**Films with (11-20) faces that contain boron compared by surface energy, band gap and work function**

Below are 15 films with (11-20) faces that contain boron with their surface energy, band gap and work function. The values come from PBEsol calculations in GPAW.

<table>
<tr><th>crystal</th><th>crystal structure</th><th>film</th><th>surface energy (J/m²)</th><th>band gap (eV)</th><th>work function (eV)</th></tr>
<tr><td>YB2(11-20)</td><td>P6/mmm</td><td>6.5 Å</td><td>2.330</td><td>0.000</td><td>3.11</td></tr>
<tr><td>GaBSb2(11-20)</td><td>R3m</td><td>6.0 Å</td><td>0.465</td><td>0.000</td><td>4.08</td></tr>
<tr><td>HfB2(11-20)</td><td>P6/mmm</td><td>9.4 Å</td><td>4.004</td><td>0.000</td><td>4.35</td></tr>
<tr><td>B2PN(11-20)</td><td>R3m</td><td>13.0 Å</td><td>0.536</td><td>0.000</td><td>4.66</td></tr>
<tr><td>NbB2(11-20)</td><td>P6/mmm</td><td>9.3 Å</td><td>2.994</td><td>0.000</td><td>4.75</td></tr>
<tr><td>B2CS(11-20)</td><td>R3m</td><td>4.3 Å</td><td>1.582</td><td>0.000</td><td>4.81</td></tr>
<tr><td>MoB2(11-20)</td><td>R-3m</td><td>6.0 Å</td><td>3.341</td><td>0.000</td><td>4.87</td></tr>
<tr><td>InBAsP(11-20)</td><td>P3m1</td><td>5.6 Å</td><td>0.455</td><td>0.000</td><td>4.96</td></tr>
<tr><td>VGe2B(11-20)</td><td>P3m1</td><td>3.6 Å</td><td>0.880</td><td>0.000</td><td>4.97</td></tr>
<tr><td>NbMoB4(11-20)</td><td>P6/mmm</td><td>6.2 Å</td><td>2.640</td><td>0.000</td><td>4.98</td></tr>
<tr><td>InBP2(11-20)</td><td>P3m1</td><td>5.4 Å</td><td>0.360</td><td>0.000</td><td>5.01</td></tr>
<tr><td>AlB2(11-20)</td><td>P6/mmm</td><td>4.5 Å</td><td>2.463</td><td>0.000</td><td>5.03</td></tr>
<tr><td>GaBAs2(11-20)</td><td>R3m</td><td>5.5 Å</td><td>0.701</td><td>0.000</td><td>5.06</td></tr>
<tr><td>B3PN2(11-20)</td><td>P3m1</td><td>4.1 Å</td><td>1.219</td><td>0.000</td><td>5.28</td></tr>
<tr><td>B3AsP2(11-20)</td><td>P3m1</td><td>4.9 Å</td><td>1.985</td><td>0.000</td><td>5.73</td></tr>
</table>

The extremes of surface energy are HfB2(11-20) with 4.004 J/m² and InBP2(11-20) with 0.360 J/m². In this table the work function and the surface energy show no clear relation. A similar work function need not mean a similar surface energy: InBP2(11-20) and AlB2(11-20) have work functions of 5.01 eV and 5.03 eV but surface energies of 0.360 J/m² and 2.463 J/m².